**Calculated minimum direct gaps for crystals of two elements**

The following table gives the minimum direct gaps of 8 crystals of two elements. The values are results of PBE+rVV10L calculations carried out in VASP. The crystal structures had been relaxed beforehand with PBE. The column of mean atomic mass derives from the formula alone, not from the calculations.

```
crystal,mean atomic mass (u),minimum direct gap (eV)
CuCl (wurtzite),49,0.5
Ge3N4 (P6_3/m),39,1.7
TiO2 (Pnma),27,3.1
BAs (zinc blende),43,3.2
AlN (wurtzite),20,3.9
Si3N4 (P6_3/m),20,4.4
HfO2 (P4_2/nmc),70,4.6
NaCl (rock salt),29,4.9
```

As far as this table goes, the mean atomic mass does not follow the minimum direct gap in any clear way.